The density and density of states near the Fermi level of crystals that contain copper from calculation

The table lists the density and density of states near the Fermi level of 8 crystals that contain copper. All values were calculated with PBEsol in VASP 6.6.1.

```
crystal	structure	density (g/cm³)	DOS within 0.2 eV of the Fermi level (states/eV per atom)
Cu2AgPt	I-4m2	13.046	0.3
Cu2Ru	CdI2 type	10.326	0.8
CoNi2Cu3Sn2	Pm	9.675	0.6
Zn2CuAuGe2	R3m	8.742	0.3
AlGaCu6	Pmm2	8.258	0.3
Al4CoCu2Ir	P4mm	7.995	0.3
LiCu4Sb2P	P4/mmm	5.549	0.4
Mg2Cu3O5	R3m	4.653	0.7
```

The density ranges from 4.653 g/cm³ for Mg2Cu3O5 to 13.046 g/cm³ for Cu2AgPt. No clear tendency links the density to the density of states near the Fermi level here.

Calculations of this kind leave open whether each crystal can be made. Some of the crystals exist only on paper.